The table lists band gaps for 6 crystals that contain tin, calculated with LDA in GPAW. Mean atomic mass is listed for reference. It is determined by the formula and not by the calculations.

| crystal | structure | mean atomic mass (u) | band gap (eV) |
|---|---|---|---|
| SiSnAs2 | P3m1 | 74.2 | 0.0 |
| TiNiSn | Amm2 | 75.1 | 0.0 |
| Cu3Sn | Pmmn | 77.3 | 0.0 |
| ZnSnP2 | Aem2 | 61.5 | 0.5 |
| Li2SnO2 | P-3m1 | 32.9 | 0.7 |
| TiTl4SnF12 | P-3m1 | 67.3 | 3.6 |

A larger band gap is mostly accompanied by a lower mean atomic mass. TiTl4SnF12 and ZnSnP2 deviate from this tendency. TiTl4SnF12 has the larger band gap of the two (3.6 eV against 0.5 eV), yet its mean atomic mass is higher than that of ZnSnP2 (67.3 u against 61.5 u).

LDA usually underestimates band gaps relative to measurement.